Entries: 19 crystals that contain oxygen. Columns: net spin moments per atom, as calculated with revPBE in Quantum ESPRESSO. Relaxation was done separately, with PBEsol, ahead of these calculations. Unlike the other columns, the mean atomic mass needs no calculation: the formula fixes it. Caveat: the calculations say nothing on whether all these crystals can be made, and some are paper crystals only.

```json
[
  {"crystal": "Ba2NiWO6 (Fm-3m)", "mean atomic mass (u)": 61, "net moment per atom (μB)": 0.200},
  {"crystal": "HfCdCuSnO6 (R3)", "mean atomic mass (u)": 57, "net moment per atom (μB)": 0.100},
  {"crystal": "TiRu2BiO6 (R3)", "mean atomic mass (u)": 55, "net moment per atom (μB)": 0.075},
  {"crystal": "Ta2NbVO8 (Cmmm)", "mean atomic mass (u)": 53, "net moment per atom (μB)": 0.273},
  {"crystal": "TiFeRuBiO6 (R3)", "mean atomic mass (u)": 51, "net moment per atom (μB)": 0.494},
  {"crystal": "HfVO4 (I4_1md)", "mean atomic mass (u)": 49, "net moment per atom (μB)": 0.167},
  {"crystal": "LaFeO3 (R-3c)", "mean atomic mass (u)": 49, "net moment per atom (μB)": 0.000},
  {"crystal": "LaCrO3 (R-3c)", "mean atomic mass (u)": 48, "net moment per atom (μB)": 0.000},
  {"crystal": "SrRuO3 (Imma)", "mean atomic mass (u)": 47, "net moment per atom (μB)": 0.379},
  {"crystal": "CrCuSn2O6 (R3)", "mean atomic mass (u)": 45, "net moment per atom (μB)": 0.299},
  {"crystal": "ZrHfTiNbO8 (Pmmm)", "mean atomic mass (u)": 45, "net moment per atom (μB)": 0.048},
  {"crystal": "SrMn2O3 (Cmmm)", "mean atomic mass (u)": 41, "net moment per atom (μB)": 1.147},
  {"crystal": "Ti3WO8 (C222)", "mean atomic mass (u)": 38, "net moment per atom (μB)": 0.103},
  {"crystal": "NiO (rock salt)", "mean atomic mass (u)": 37, "net moment per atom (μB)": 0.796},
  {"crystal": "Fe2O3 (R-3c)", "mean atomic mass (u)": 32, "net moment per atom (μB)": 0.400},
  {"crystal": "VGeO4 (Cmmm)", "mean atomic mass (u)": 31, "net moment per atom (μB)": 0.165},
  {"crystal": "VO2 (P4_2/mnm)", "mean atomic mass (u)": 28, "net moment per atom (μB)": 0.333},
  {"crystal": "MgTi2NiO6 (R3)", "mean atomic mass (u)": 27, "net moment per atom (μB)": 0.200},
  {"crystal": "NaCrO2 (C2/m)", "mean atomic mass (u)": 27, "net moment per atom (μB)": 0.000}
]
```

HfVO4 (net spin moment per atom 0.167 μB, mean atomic mass 49 u) and VGeO4 (net spin moment per atom 0.165 μB, mean atomic mass 31 u) match in net spin moment per atom but not in mean atomic mass. Knowing the net spin moment per atom of a crystal here says little about its mean atomic mass.